The numbers below are calculated, not measured: formation energy and band gap for 8 crystals that contain selenium, obtained with LDA in GPAW.

```
crystal             formation energy (eV/atom)  band gap (eV)
Be2SeS (P-4m2)                           -1.00            2.2
MgHg2SeS2 (P3m1)                         -0.64            0.0
Cd6TeSe2S3 (Cm)                          -0.56            0.2
SiGe3Se4S4 (P1)                          -0.37            1.3
CdCu2SnSe4 (I-42m)                       -0.33            0.0
In2CuAsSe2 (I-4m2)                       -0.33            0.0
Hg4TeSe3 (Cm)                            -0.19            0.0
MnSe (rock salt)                         -0.03            0.0
```

There is a general tendency for the band gap to be smaller when the formation energy is higher, but it is a tendency, not a strict rule. SiGe3Se4S4 and MgHg2SeS2 go against the trend. The formation energy is higher for SiGe3Se4S4 (-0.37 eV/atom versus -0.64 eV/atom), but the band gap of SiGe3Se4S4 (1.3 eV) is larger than that of MgHg2SeS2 (0.0 eV). Of all the entries, Be2SeS has the lowest formation energy (-1.00 eV/atom), while MnSe has the highest (-0.03 eV/atom). The mean formation energy is -0.64 eV/atom for the 4 crystals that contain sulfur and -0.22 eV/atom for all the others.